Crystals that contain iron: calculated volume per atom, degree of spin polarisation near the Fermi level, density of states near the Fermi level and density

Calculations with PBEsol in VASP give the volume per atom, degree of spin polarisation near the Fermi level, density of states near the Fermi level and density listed below for 10 crystals that contain iron.

| crystal | structure | volume per atom (Å³) | degree of spin polarisation (%) | DOS within 0.2 eV of the Fermi level (states/eV per atom) | density (g/cm³) |
|---|---|---|---|---|---|
| Fe2TeSe | Pmmn | 15.953 | 22.54 | 0.99 | 8.3 |
| MnFeAs | P-62m | 12.467 | 64.66 | 0.57 | 8.2 |
| Ti2MnFe | P4/mmm | 12.549 | 33.16 | 0.65 | 6.8 |
| FeCo2Ni4 | R-3m | 10.474 | 67.54 | 1.09 | 9.3 |
| FeCo5 | P2/m | 10.515 | 66.06 | 1.04 | 9.2 |
| Fe2P | antifluorite | 11.416 | 59.76 | 1.08 | 6.9 |
| AlFeNi3Pd3 | P-4m2 | 12.494 | 41.18 | 0.76 | 9.6 |
| FeHO2 | Pmn2_1 | 6.850 | 99.67 | 0.46 | 5.4 |
| YFe2Ge2 | I4/mmm | 15.484 | 48.93 | 0.97 | 7.4 |
| FeCoNi | Amm2 | 10.636 | 54.79 | 0.93 | 9.0 |

Of all crystals listed, FeHO2 has the highest degree of spin polarisation near the Fermi level (99.67 %), while Fe2TeSe has the lowest (22.54 %). On the whole, a larger volume per atom goes together with a lower degree of spin polarisation near the Fermi level in this table.

The tendency does not hold for every pair. For MnFeAs, the volume per atom is larger than for FeCoNi (12.467 Å³ and 10.636 Å³), but the degree of spin polarisation near the Fermi level is higher (64.66 % and 54.79 %). Although the volume per atom of MnFeAs (12.467 Å³) is close to that of Ti2MnFe (12.549 Å³), their degree of spin polarisation near the Fermi level differs clearly: 64.66 % against 33.16 %.